The table below lists the maximum zone-centre phonon frequency without LO shift, birefringence, electronic permittivity and minimum direct gap of 8 crystals that contain barium, calculated with r2SCAN in the unnamed code.

| crystal | structure | max. phonon at Γ, no LO shift (cm⁻¹) | birefringence, extraordinary less ordinary index | electronic relative permittivity | minimum direct gap (eV) |
|---|---|---|---|---|---|
| BaPb3O4 | I4mm | 466.0 | −0.159 | 5.35 | 2.6 |
| Ba2CdSe2F2 | P-4m2 | 282.1 | −0.185 | 4.49 | 2.4 |
| Ba2LaSbO6 | Fm-3m | 750.3 | 0.000 | 4.00 | 4.9 |
| Ba2YSbO6 | Fm-3m | 760.1 | 0.000 | 3.95 | 4.8 |
| Ba2SiO4 | I4/mmm | 696.8 | −0.043 | 3.95 | 3.7 |
| Ba4Ta2O9 | P6_3/m | 803.5 | −0.103 | 3.63 | 4.6 |
| Ba2CuO2F | R-3m | 640.9 | −0.136 | 3.49 | 2.5 |
| Ba3Ta2O8 | R-3m | 879.2 | 0.031 | 3.46 | 5.3 |

The minimum direct gap ranges from 2.4 eV for Ba2CdSe2F2 to 5.3 eV for Ba3Ta2O8. Crystals with a higher birefringence tend to have a larger minimum direct gap as well. Comparing Ba2SiO4 with Ba4Ta2O9 gives a counterexample. The birefringence is higher for Ba2SiO4 (-0.043 against -0.103), while the minimum direct gap is smaller (3.7 eV against 4.6 eV).

Not all of the crystals considered need be obtainable in practice. Calculations of this kind do not decide the matter, and some exist only on paper.